### Crystals of four elements: volume per atom, density and band gap

Listed here are 9 crystals of four elements with their volume per atom, density and band gap. The values come from calculations with HSE06, run in the unnamed plane-wave code.

| crystal | structure | volume per atom (Å³) | density (g/cm³) | band gap (eV) |
|---|---|---|---|---|
| ScVB2O6 | R-3 | 9.48 | 3.7 | 3.4 |
| BaCaTi2O6 | Pmm2 | 12.19 | 5.0 | 3.8 |
| Sc4AlInN6 | Cmmm | 11.08 | 5.1 | 1.4 |
| BaSrTi2O6 | Pmm2 | 12.38 | 5.6 | 3.7 |
| SrSc2HfO6 | P4/mmm | 12.47 | 6.0 | 3.0 |
| BaTi2PbO6 | Pmm2 | 12.72 | 7.0 | 3.3 |
| AlGa4InN6 | Cmmm | 9.75 | 7.2 | 1.4 |
| TaMoSi2Ge2 | Amm2 | 14.65 | 9.0 | 0.0 |
| WMoSi2Ge2 | Amm2 | 14.09 | 9.5 | 0.0 |

- Crystals with a larger band gap tend to have a lower density.
- Compared with Sc4AlInN6, BaTi2PbO6 has a larger band gap, 3.3 eV against 1.4 eV. Even so, its density of 7.0 g/cm³ is higher than that of Sc4AlInN6, 5.1 g/cm³.
- Averaged over the 5 crystals that contain oxygen, the band gap is 3.4 eV, against 0.7 eV for the rest.